### Results for crystals that contain molybdenum: density and volume per atom

The following table presents the density and volume per atom of 7 crystals that contain molybdenum, as calculated with PBE using CP2K 2026.2.

| crystal | structure | density (g/cm³) | volume per atom (Å³) |
|---|---|---|---|
| Co2RuMo | P4/mmm | 10.469 | 12.49 |
| Ba2CoMoO6 | Fm-3m | 6.410 | 13.61 |
| ZrTiMoSi6 | P2 | 5.038 | 14.78 |
| WMoTeO9 | P2/m | 4.938 | 15.45 |
| W2MoGe6 | C222 | 10.623 | 15.62 |
| TiNbMo2 | P2/m | 8.359 | 16.52 |
| HfMoSe4 | P4/mmm | 7.354 | 22.22 |

The values of the density span the interval between 4.938 g/cm³, found for WMoTeO9, and 10.623 g/cm³, found for W2MoGe6. No evident connection between the density and the volume per atom can be discerned in these data. The relation used here is that density equals mean atomic mass over volume per atom. A mass in u divided by a volume in Å³ is converted to g/cm³ by the factor 1.6605.

Volumes obtained with PBE are generally a little larger than measured values, so that the densities are somewhat underestimated.